Calculations with AM05 in VASP give the band gap and mean nearest-neighbour distance for the 9 crystals of space group Pmm2 that contain oxygen in the table below.

| crystal | band gap (eV) | mean nearest-neighbour distance (Å) |
|---|---|---|
| BNO2 | 0.30 | 1.432 |
| ZrGeSn2O8 | 0.86 | 1.994 |
| ZrHf2GeO8 | 1.15 | 2.003 |
| Sr2ZrTiO6 | 2.53 | 2.077 |
| BaZr2SnO6 | 2.74 | 2.150 |
| ZrHfSn2O8 | 2.95 | 1.977 |
| BaZr2GeO6 | 3.11 | 2.122 |
| BaSrZr2O6 | 3.24 | 2.212 |
| BaZr2PbO6 | 3.36 | 2.177 |

The band gap ranges from 0.30 eV for BNO2 up to 3.36 eV for BaZr2PbO6. If we compare two crystals, the one with the larger mean nearest-neighbour distance will in most cases also have the larger band gap. ZrHf2GeO8 and ZrHfSn2O8 go against this. Although ZrHf2GeO8 has the larger mean nearest-neighbour distance of the two (2.003 Å and 1.977 Å), its band gap of 1.15 eV is smaller than the 2.95 eV of ZrHfSn2O8. The mean nearest-neighbour distance hardly differs between ZrHf2GeO8 (2.003 Å) and ZrHfSn2O8 (1.977 Å). Their band gaps, however, are quite different, 1.15 eV against 2.95 eV.

With AM05, calculated band gaps usually come out smaller than the measured values.